The table below lists band gap and mean nearest-neighbour distance for 14 sheets that contain indium, calculated with PBE+D3(BJ) in GPAW.

```
crystal                          form  band gap (eV)  mean nearest-neighbour distance (Å)
Ga5InSe6                 single layer           1.91                                2.488
GaIn5Se5S                single layer           1.67                                2.580
GaInS2          turned 180°, S over S           1.63                                2.446
In8Se5S3                     2 layers           1.19                                2.586
In2NCl                       2 layers           1.03                                2.200
In2TeSe    parallel, Se over a hollow           0.82                                2.747
ScInSe3                  single layer           0.81                                2.584
InSbSe3                      2 layers           0.45                                2.766
GaInTeSe                     4 layers           0.36                                2.635
In2PBr                   single layer           0.29                                2.664
InBiPBr                  single layer           0.00                                2.824
In2BiSb                      2 layers           0.00                                3.009
GaIn2Se4                 single layer           0.00                                2.580
InP                          4 layers           0.00                                2.678
```

Mean nearest-neighbour distance is largest for In2BiSb (3.009 Å) and smallest for In2NCl (2.200 Å). Crystals with a larger mean nearest-neighbour distance mostly have a smaller band gap. An exception: In2TeSe has a mean nearest-neighbour distance of 2.747 Å against 2.580 Å for GaIn2Se4, so the larger value, but a band gap of 0.82 eV against 0.00 eV, which is larger. With almost equal mean nearest-neighbour distance (2.584 Å, 2.580 Å), ScInSe3 and GaIn2Se4 still differ in band gap, at 0.81 eV and 0.00 eV.